### Crystals of space group P-6m2: calculated density of states near the Fermi level and degree of spin polarisation near the Fermi level

Each row of the table below is one of 12 crystals of space group P-6m2. The columns give the density of states near the Fermi level and degree of spin polarisation near the Fermi level, which we calculated with LAK in VASP 6.6.1. All structures had been relaxed with PBEsol before we ran the calculations described here.

| crystal | DOS within 0.2 eV of the Fermi level (states/eV per atom) | degree of spin polarisation (%) |
|---|---|---|
| DyFeNi4 | 1.4 | 79.28 |
| Co4GeSn | 1.0 | 76.80 |
| Fe7Ni | 0.9 | 75.19 |
| Co4PtGe | 0.9 | 66.39 |
| AlNi3 | 0.8 | 56.30 |
| CoIrRu2 | 0.8 | 2.35 |
| Mn3Fe3Sn2 | 0.7 | 32.19 |
| ZnCo3NiCu3 | 0.7 | 54.31 |
| FeCo2Ni | 0.7 | 66.85 |
| FeCo2Pd | 0.5 | 54.56 |
| FeCo2Pt | 0.4 | 34.56 |
| Sc2CrN2O2 | 0.1 | 42.27 |

When we sorted the crystals by degree of spin polarisation near the Fermi level, the density of states near the Fermi level mostly rose along with it: where the degree of spin polarisation near the Fermi level was higher, the density of states near the Fermi level was usually higher too. Not all crystals followed this. Compared with CoIrRu2, FeCo2Pd had a higher degree of spin polarisation near the Fermi level, 54.56 % against 2.35 %, and still a lower density of states near the Fermi level, 0.5 states/eV per atom against 0.8 states/eV per atom. The highest density of states near the Fermi level in the table belonged to DyFeNi4, with 1.4 states/eV per atom, and the lowest to Sc2CrN2O2, with 0.1 states/eV per atom.